### Table of ionisation energy, band gap and surface energy for films that contain potassium

Below are 10 films that contain potassium with their ionisation energy, band gap and surface energy. Every value comes from a PBEsol calculation in the unnamed plane-wave code.

```
crystal           crystal structure    film  ionisation energy (eV)  band gap (eV)  surface energy (J/m²)
KSrCO3F(11-20)                P-6m2  10.5 Å                    5.51           3.76                  0.449
K2PtC2(11-20)                 P-3m1  12.7 Å                    2.55           0.28                  0.433
KF(110)                   rock salt   9.4 Å                    5.63           4.76                  0.428
KHgAs(11-20)               P6_3/mmc   6.8 Å                    3.93           0.21                  0.419
K2HfSb2S6(10-10)                P-3  17.6 Å                    4.20           1.57                  0.418
K2O(110)               antifluorite   4.5 Å                    2.29           1.01                  0.285
K2Na3Cl5(100)                I4/mmm   8.4 Å                    6.04           4.35                  0.248
K4HfCS6(010)                   Imm2  11.3 Å                    4.91           1.73                  0.219
KNaSe(110)             half-Heusler   5.2 Å                    3.70           2.02                  0.207
KNa2Cl3(010)                   Immm  14.8 Å                    6.44           4.93                  0.126
```

KNa2Cl3(010) has the largest band gap in the table, 4.93 eV, and KHgAs(11-20) has the smallest, at 0.21 eV. As a rule, though not without exceptions, a larger band gap goes with a higher ionisation energy in this table. Compare K2O(110) with KHgAs(11-20): a larger band gap for K2O(110) (1.01 eV against 0.21 eV) comes with a lower ionisation energy (2.29 eV against 3.93 eV). For the band gap, the mean is 3.77 eV over the 3 crystals that contain sodium and 1.90 eV over all others.